This entry gives minimum direct gap and effective electron mass for 8 crystals of space group P-3m1. The values come from SCAN calculations in VASP. Before these calculations, all structures had been relaxed with r2SCAN. Mean atomic mass comes from the formula alone, not from the calculations.

| crystal | mean atomic mass (u) | minimum direct gap (eV) | electron mass (mₑ) |
|---|---|---|---|
| TiSiO4 | 23 | 3.692 | 1.282 |
| SiGeO4 | 27 | 4.673 | 0.498 |
| K3NaSe2O8 | 30 | 4.509 | 0.561 |
| Ca4Nb2O9 | 33 | 3.536 | 0.859 |
| SnSiO4 | 35 | 2.351 | 0.493 |
| Sr4Nb2O9 | 45 | 3.481 | 0.807 |
| Mg2PbS3 | 59 | 2.422 | 0.425 |
| Cd2PbS3 | 88 | 1.657 | 0.232 |

The effective electron mass mostly runs against the mean atomic mass. A higher mean atomic mass tends to mean a smaller effective electron mass. Ca4Nb2O9 goes against this: its mean atomic mass is higher than that of SiGeO4 (33 u against 27 u), yet its effective electron mass is larger (0.859 mₑ against 0.498 mₑ). The effective electron mass of TiSiO4 is 1.282 mₑ, the largest here. The effective electron mass of Cd2PbS3 is 0.232 mₑ, the smallest here.